### Crystals of space group R3m that contain arsenic: formation energy, density and volume per atom

The calculations used PBE+D3 as implemented in CP2K 2026.2. They were carried out for 13 crystals of space group R3m that contain arsenic. The table gives the resulting formation energy, density and volume per atom. The mean atomic mass was taken from the formula. The calculations do not affect it.

```
crystal       formation energy (eV/atom)  density (g/cm³)  mean atomic mass (u)  volume per atom (Å³)
In4As3P                            -0.25            5.228                  89.4                28.388
GaAlAs2                            -0.43            4.390                  61.6                23.315
AlGa4As5                           -0.38            4.851                  68.0                23.295
Ga2AsN                             -0.12            5.513                  57.1                17.198
Al3GaSb2As2                        -0.26            4.260                  68.0                26.506
AlIn3SbAs3                         -0.24            5.106                  89.7                29.189
Al2AsP                             -0.57            3.034                  40.0                21.873
Ga4InAs5                           -0.31            5.211                  76.8                24.482
GaInSbAs                           -0.14            5.336                  95.3                29.660
Al3GaAs2N2                         -0.44            4.230                  41.1                16.121
Al2Ga3Sb3As2                       -0.26            4.788                  77.8                26.988
AlCuAsI                            -0.05            5.119                  73.1                23.711
Al3GaAs2P2                         -0.53            3.441                  45.3                21.863
```

Where the formation energy is higher, the density is mostly higher too. An exception appears with Al3GaSb2As2 and AlGa4As5. With -0.26 eV/atom, Al3GaSb2As2 has the higher formation energy, while AlGa4As5 has -0.38 eV/atom. The density of Al3GaSb2As2, 4.260 g/cm³, is lower than the 4.851 g/cm³ of AlGa4As5. The formation energy ranges from -0.57 eV/atom for Al2AsP to -0.05 eV/atom for AlCuAsI. The mean formation energy is -0.45 eV/atom for the 3 crystals that contain phosphorus. For the rest it is -0.26 eV/atom.